**Minimum direct gaps of crystals of two elements**

The table below lists the minimum direct gaps of 12 crystals of two elements, as calculated with QSGW in VASP. A prior relaxation with HSE06 provided the crystal structures on which these calculations are based. While the other values are calculated, the mean atomic mass is simply obtained from the chemical formula.

| crystal | structure | mean atomic mass (u) | minimum direct gap (eV) |
|---|---|---|---|
| ZnTe | P6_422 | 96 | 1.8 |
| SnS | Pnma | 75 | 1.8 |
| YN | rock salt | 51 | 1.8 |
| WO3 | P4/nmm | 58 | 2.4 |
| SnO2 | Pa-3 | 50 | 3.6 |
| Au2S | Pn-3m | 142 | 4.0 |
| SnO2 | rutile | 50 | 4.1 |
| SiC | P3m1 | 20 | 4.3 |
| SnO2 | Fd-3m | 50 | 5.1 |
| TiO2 | Pnma | 27 | 5.3 |
| Ga2O3 | R-3c | 37 | 6.3 |
| Al2O3 | R-3c | 20 | 10.3 |

The two properties tend to move in opposite directions: where the minimum direct gap is larger, the mean atomic mass is usually lower. The tendency does not hold for Au2S and YN. Here the crystal with the larger minimum direct gap is Au2S (4.0 eV against 1.8 eV), but the mean atomic mass of Au2S (142 u) is higher than that of YN (51 u).